**Table of band gaps for crystals with the antifluorite structure**

The table lists band gaps for 13 crystals with the antifluorite structure, calculated at the G0W0@LDA level with ABINIT. The geometries were relaxed with PBEsol prior to these calculations. The mean atomic mass needs no calculation of the crystal and is derived from the formula alone.

```
crystal  band gap (eV)  mean atomic mass (u)
Na2O              4.07                  20.7
Rb2Se             3.20                  83.3
Mg2Si             0.64                  25.6
Be2C              2.09                  10.0
Na2Te             3.37                  57.9
Rb2S              3.62                  67.7
K2S               4.13                  36.8
Na2S              4.27                  26.0
K2O               3.54                  31.4
Rb2Te             3.29                  99.5
Na2Se             3.36                  41.7
Li2O              7.69                  10.0
Li2Te             3.63                  47.2
```

The band gap ranges from 0.64 eV for Mg2Si to 7.69 eV for Li2O. The mean atomic mass and the band gap show no clear relation in this table. For the 3 crystals that contain oxygen, the mean band gap comes to 5.10 eV, while the other crystals give 3.16 eV.